Listed below are 11 crystals that contain arsenic together with their transverse speed of sound and estimated Vickers hardness. These values were obtained from PBEsol calculations in VASP 6.6.1.

```
crystal      structure  transverse speed of sound (km/s)  estimated Vickers hardness (GPa)
AlGa3Sb3As         R3m                              2.52                              4.98
Ga2InAs2P        I-4m2                              2.72                              5.71
AlGa4Sb2As3        R3m                              2.57                              5.10
Al3GaSb2As2       Amm2                              2.78                              5.09
Ga3AsP2           Imm2                              3.30                              7.52
B4Sb3As          P-43m                              3.94                             14.02
Ga3As2N          I-4m2                              2.92                              7.25
Ga4AsP3          P-4m2                              3.36                              7.63
AlGa2InAsP3         Pm                              3.16                              6.38
In4As3P           Amm2                              2.24                              4.08
Al5InAs6          Pmm2                              3.01                              5.60
```

The data indicate that estimated Vickers hardness and transverse speed of sound tend to increase together. A higher estimated Vickers hardness is mostly accompanied by a higher transverse speed of sound. The tendency is not followed by Ga2InAs2P and Al3GaSb2As2. Here Ga2InAs2P has the higher estimated Vickers hardness, 5.71 GPa compared with 5.09 GPa, while its transverse speed of sound of 2.72 km/s is lower than the value of 2.78 km/s for Al3GaSb2As2. At 14.02 GPa, the estimated Vickers hardness of B4Sb3As is the highest in this set. That of In4As3P, at 4.08 GPa, is the lowest.